Computed band gaps of crystals that contain hydrogen

Listed: 10 crystals that contain hydrogen, with their band gaps from r2SCAN calculations in VASP 6.6.1. The column of mean atomic mass is derived from the formula alone.

| crystal | mean atomic mass (u) | band gap (eV) |
|---|---|---|
| H4NF (P6_3mc) | 6.17 | 6.6 |
| MgH2 (P4_2/mnm) | 8.77 | 4.6 |
| CsH (CsCl type) | 66.96 | 3.1 |
| LaAl3As2H6O14 (R-3m) | 23.07 | 5.2 |
| HgH (NiAs type) | 100.80 | 0.0 |
| ZrReH (P4/nmm) | 92.81 | 0.0 |
| Al5HO8 (P6_3mc) | 18.85 | 6.0 |
| NaH (NiAs type) | 12.00 | 4.0 |
| H5ClO2 (P2_1/c) | 9.06 | 5.9 |
| BH12C3N (R3m) | 4.29 | 6.9 |

- In most cases, the crystal with the higher mean atomic mass has the smaller band gap.
- This does not hold for Al5HO8 and MgH2. The mean atomic mass of Al5HO8, 18.85 u, exceeds the 8.77 u of MgH2, but the band gap of Al5HO8 is larger: 6.0 eV against 4.6 eV.
- LaAl3As2H6O14 and NaH also depart from the tendency: the mean atomic mass of LaAl3As2H6O14, 23.07 u, is higher than that of NaH, 12.00 u, but the band gap of LaAl3As2H6O14, 5.2 eV, is larger than that of NaH, 4.0 eV.